The table below lists the volume per atom, net spin moment per atom and formation energy of 7 crystals of space group R-3m that contain fluorine, calculated with PBEsol in VASP 6.6.1.

| crystal | volume per atom (Å³) | net moment per atom (μB) | formation energy (eV/atom) |
|---|---|---|---|
| GaCuF4 | 10.816 | 0.0 | -1.823 |
| InCuF4 | 12.155 | 0.0 | -1.858 |
| MnTl4SnF12 | 17.193 | 0.2 | -2.191 |
| Zr2HfCrF12 | 17.879 | 0.2 | -3.227 |
| TlCuF4 | 12.924 | 0.1 | -1.496 |
| Mn2PF | 13.300 | 1.8 | -0.574 |
| AmRbO2F2 | 17.011 | 0.7 | -2.829 |

For most pairs of crystals, the one with the larger net spin moment per atom also has the larger volume per atom. The comparison of Mn2PF with Zr2HfCrF12 departs from the trend: the net spin moment per atom is 1.8 μB for Mn2PF and 0.2 μB for Zr2HfCrF12, but the volume per atom is 13.300 Å³ and 17.879 Å³, so Mn2PF has the smaller value.